Net spin moment per atom and formation energy of crystals of three elements

The data set contains 9 crystals of three elements. For each, the net spin moment per atom and formation energy were calculated with PBE, using GPAW.

<table>
<tr><th>crystal</th><th>structure</th><th>net moment per atom (μB)</th><th>formation energy (eV/atom)</th></tr>
<tr><td>CePtBi</td><td>half-Heusler</td><td>0.3</td><td>-0.91</td></tr>
<tr><td>BaMnGe</td><td>P4/nmm</td><td>0.0</td><td>-0.30</td></tr>
<tr><td>LaCeZn17</td><td>R3m</td><td>0.0</td><td>-0.24</td></tr>
<tr><td>ZrCrRu2</td><td>P4/mmm</td><td>0.6</td><td>-0.13</td></tr>
<tr><td>CoNiCu2</td><td>P4mm</td><td>0.5</td><td>0.05</td></tr>
<tr><td>PdRu4Si</td><td>P-6m2</td><td>0.3</td><td>0.18</td></tr>
<tr><td>CdFeCo2</td><td>Heusler</td><td>1.4</td><td>0.24</td></tr>
<tr><td>LiTlRu2</td><td>I4/mmm</td><td>0.5</td><td>0.43</td></tr>
<tr><td>Fe3NiC4</td><td>Cm</td><td>0.7</td><td>0.54</td></tr>
</table>

A larger net spin moment per atom goes, for most of the crystals, with a higher formation energy. The tendency does not hold for CePtBi and LaCeZn17. Although the net spin moment per atom of CePtBi is larger (0.3 μB compared with 0.0 μB), its formation energy, -0.91 eV/atom, is lower than that of LaCeZn17, -0.24 eV/atom. The formation energy ranges from -0.91 eV/atom for CePtBi to 0.54 eV/atom for Fe3NiC4.